For 13 films with (100) faces that contain oxygen, the mean nearest-neighbour distance and surface energy were calculated with SevenNet-l3i5 using SevenNet, and the results are collected in the table below.

```
crystal         crystal structure    film  mean nearest-neighbour distance (Å)  surface energy (J/m²)
TiNbO4(100)                 I-4m2   7.8 Å                               1.9080                   0.61
HfSiO4(100)                P4/nbm   5.0 Å                               1.7513                   0.62
InBiO3(100)                  Pnma  12.2 Å                               2.1772                   0.64
SnO2(100)                    I4/m  16.2 Å                               2.0695                   0.75
GeO2(100)                  rutile   6.6 Å                               1.8674                   0.78
TaInS2O2(100)                Cmmm  10.1 Å                               2.1338                   0.81
Ba2SnPbO6(100)               I4/m   8.9 Å                               2.1913                   0.83
HfTiO4(100)                  C2/m  12.1 Å                               1.9054                   0.84
MgNb2O6(100)              P-42_1m   7.1 Å                               1.9057                   0.86
VMnO4(100)                   Cmmm  12.7 Å                               1.8672                   0.86
VSnO4(100)                   Cmmm  13.0 Å                               1.9371                   0.96
Sr2TiNbO6(100)               I4/m   8.5 Å                               2.0516                   1.01
TaVO4(100)                   Cmmm   9.9 Å                               1.9326                   1.30
```

At 1.30 J/m², the surface energy of TaVO4(100) exceeds that of every other entry, and at 0.61 J/m², the surface energy of TiNbO4(100) is below all the rest. The surface energy and the mean nearest-neighbour distance do not appear to be related in any consistent way here. Splitting the table, the 3 entries that contain vanadium average 1.04 J/m² in surface energy, compared with 0.78 J/m² for the others.